# Data on crystals of four elements: band gap and effective hole mass

This table collects calculated band gap and effective hole mass for 18 crystals of four elements, obtained with r2SCAN+rVV10 as implemented in the unnamed code. All calculations use structures relaxed beforehand with PBEsol. Mean atomic masses were obtained from the formulas, not from the calculations.

```
crystal      structure  band gap (eV)  hole mass (mₑ)  mean atomic mass (u)
Pb8Te4Se3S        R-3m            0.7             0.1                152.31
Ba2CrHgS4       P4/mmm            0.7             0.3                 81.94
AlIn4As2P3         R3m            0.9             0.2                 72.90
La2ScInO6       P2_1/c            4.8             1.2                 53.36
Al2GaIn2P5         R3m            1.5             0.3                 50.82
BaSc2HfO6       P4/mmm            2.0             1.1                 50.17
Zr2Hf2TiO10       R-3m            2.4             0.9                 49.82
Zr2TiSn3O9        Amm2            2.2             0.5                 48.70
BaHfAl2O6       P4/mmm            2.5             2.1                 46.58
La2ScAlO6       P4/mmm            3.4             0.8                 44.58
Sr3Zr2TiO9        Cmmm            3.0             1.4                 42.48
Sr2VGeO6         P-3m1            0.3             2.2                 39.48
Zr2TiGe3O9        Amm2            2.7             0.8                 39.48
Sc3Ga2InN6          Cm            1.8             0.7                 39.43
Sr2TiGeO6        P-3m1            2.9             1.8                 39.17
TaNbAl2O8           Cm            4.1             2.8                 37.98
TaVAl2O8            Cm            2.5             3.2                 34.49
NbVMn2O7            Cm            0.7             1.3                 33.25
```

Where the effective hole mass is larger, the mean atomic mass is in most cases lower. This does not hold for La2ScInO6 and Sc3Ga2InN6. The effective hole mass of La2ScInO6 is larger (1.2 mₑ against 0.7 mₑ), while its mean atomic mass is higher (53.36 u against 39.43 u). Likewise, the pair of Sr2VGeO6 and NbVMn2O7 does not follow the pattern, since Sr2VGeO6 has the larger effective hole mass (2.2 mₑ against 1.3 mₑ) while its mean atomic mass (39.48 u) is higher than that of NbVMn2O7 (33.25 u).